# Crystals of four elements: minimum direct gaps

Using VASP at the HSE06 level, we obtain the minimum direct gaps for 18 crystals of four elements. The table below summarizes them. We take the crystal structures from relaxations carried out beforehand with PBEsol. Unlike the other columns, the mean atomic mass requires no calculation, since the formula determines it.

| crystal | mean atomic mass (u) | minimum direct gap (eV) |
|---|---|---|
| ScAl2Ga3As6 (P3m1) | 63.14 | 1.7 |
| AlIn3Sb3As (R3m) | 101.46 | 0.8 |
| ZnCdGe4O10 (Amm2) | 39.27 | 3.0 |
| BaSn2PbO6 (Pmm2) | 67.79 | 3.4 |
| NaAl2AgTe4 (I-4) | 86.90 | 2.4 |
| TiAg4Se2S2 (P-42_1m) | 77.93 | 2.4 |
| Al3Ga2As3P2 (Imm2) | 50.71 | 2.1 |
| NaIn3Sb2Te2 (P-4m2) | 108.27 | 0.9 |
| Zr2HfTiO8 (Pm) | 44.73 | 5.2 |
| TiGeSn2O8 (P-1) | 40.49 | 3.9 |
| MgZnHg3Te5 (Imm2) | 132.95 | 0.9 |
| NaTiCuN2 (P-4m2) | 32.48 | 2.6 |
| Zn2CdTe2Se (P3m1) | 96.22 | 1.2 |
| Li2AlRhO4 (P-3m1) | 25.97 | 3.3 |
| Al2Ga2InP5 (I-4m2) | 46.31 | 2.1 |
| AgBi2S3Br (P2_1/m) | 100.27 | 2.0 |
| YGa2InN4 (P-42m) | 49.90 | 2.5 |
| YAl2Cu3O6 (C2/m) | 35.79 | 3.5 |

For the minimum direct gap, Zr2HfTiO8 marks the upper end of the table at 5.2 eV, and AlIn3Sb3As marks the lower end at 0.8 eV. A higher mean atomic mass tends to go with a smaller minimum direct gap in this table. Compare BaSn2PbO6 with Al2Ga2InP5. The mean atomic mass of BaSn2PbO6 is higher (67.79 u against 46.31 u), while its minimum direct gap is larger (3.4 eV against 2.1 eV). The mean minimum direct gap is 3.7 eV among the 6 crystals that contain oxygen and 1.8 eV among the others.